# Comparing outward shift of the neighbours, maximum shift of a host atom and gap between filled and empty levels across point defects in crystals that contain sulfur

The table below gives the outward shift of the neighbours, maximum shift of a host atom and gap between filled and empty levels for 11 point defects in crystals that contain sulfur. All numbers come from PBE calculations run in the unnamed plane-wave code.

```
crystal        crystal structure                                                       defect  mean outward shift of neighbours (Å)  max. shift of a host atom (Å)  gap between filled and empty levels (eV)
Ge4Te3S                       Cm            Te-on-Ge antisite (site 2 of 3), cell of 32 atoms                                  0.14                          0.261                                       0.0
La4MgS6O                  P6_3mc                    S vacancy (5-fold site), cell of 23 atoms                                 -0.04                          0.415                                       0.9
MgZn2Cd3Se2S4               P3m1  Zn-on-Se antisite (next to 1 Mg and 3 Zn), cell of 36 atoms                                  0.10                          0.196                                       0.0
Sn4TeSe2S5                    Cm                    S vacancy (site 4 of 4), cell of 23 atoms                                  0.11                          0.562                                       0.0
Na2AgBi3S6                  C2/m                          Ag-on-Na antisite, cell of 24 atoms                                 -0.06                          0.094                                       0.8
BaLi2GeS4                  I-42m                                 Li vacancy, cell of 31 atoms                                  0.09                          0.095                                       0.0
MnZnS2                        Cm                                 Zn vacancy, cell of 31 atoms                                  0.04                          0.121                                       0.0
MgZnSeS                     P3m1         Se vacancy (next to 1 Mg and 3 Zn), cell of 47 atoms                                 -0.17                          0.844                                       1.3
Ge2Se3S                       C2             S-on-Se antisite (site 2 of 2), cell of 48 atoms                                 -0.04                          0.086                                       1.8
GeS                            –                    Ge-on-S antisite, sheet, cell of 32 atoms                                  0.14                          0.383                                       0.7
GeSeS                          –                    Se-on-S antisite, sheet, cell of 48 atoms                                  0.01                          0.040                                       0.1
```

A mean outward shift of the neighbours of -0.04 Å is found for the 3 crystals that contain magnesium. The remaining crystals give a mean of 0.05 Å. The gap between filled and empty levels and the outward shift of the neighbours seem to move in opposite directions. There may be exceptions to this. Comparing the Ge-on-S antisite in GeS and the Zn vacancy in MnZnS2 shows an exception. The gap between filled and empty levels is larger for the Ge-on-S antisite in GeS (0.7 eV) than for the Zn vacancy in MnZnS2 (0.0 eV). The outward shift of the neighbours, however, is larger for the Ge-on-S antisite in GeS (0.14 Å) than for the Zn vacancy in MnZnS2 (0.04 Å).